## Elastic constant C44, transverse speed of sound, volume per atom and Poisson's ratio of crystals of two elements

This file holds elastic constant C44, transverse speed of sound, volume per atom and Poisson's ratio for 9 crystals of two elements. The values come from PBE calculations run in Quantum ESPRESSO.

```
crystal              C44 (GPa)  transverse speed of sound (km/s)  volume per atom (Å³)  Poisson's ratio
AuBi2 (fluorite)          3.43                              0.76                  29.5             0.45
RbF (rock salt)          10.62                              1.90                  23.6             0.27
ZrH2 (I4/mmm)            31.62                              2.30                   9.2             0.40
CaPd2 (cubic Laves)      46.71                              2.29                  19.4             0.32
ZrC (zinc blende)        53.41                              2.66                  16.5             0.38
MgO (wurtzite)           57.98                              4.13                  12.2             0.32
Si3N4 (P6_3/m)          100.07                              6.18                  10.6             0.28
YN (rock salt)          124.14                              4.57                  14.8             0.20
HfIr3 (Cu3Au type)      207.72                              2.78                  15.6             0.27
```

HfIr3 has the highest elastic constant C44 in the table, 207.72 GPa. AuBi2 has the lowest elastic constant C44, 3.43 GPa. As a rule of thumb, a higher transverse speed of sound comes with a higher elastic constant C44 in this table. Some crystals do not follow it. Si3N4 is an exception. Its transverse speed of sound is higher than that of HfIr3 (6.18 km/s against 2.78 km/s). Yet its elastic constant C44 is lower: 100.07 GPa against 207.72 GPa.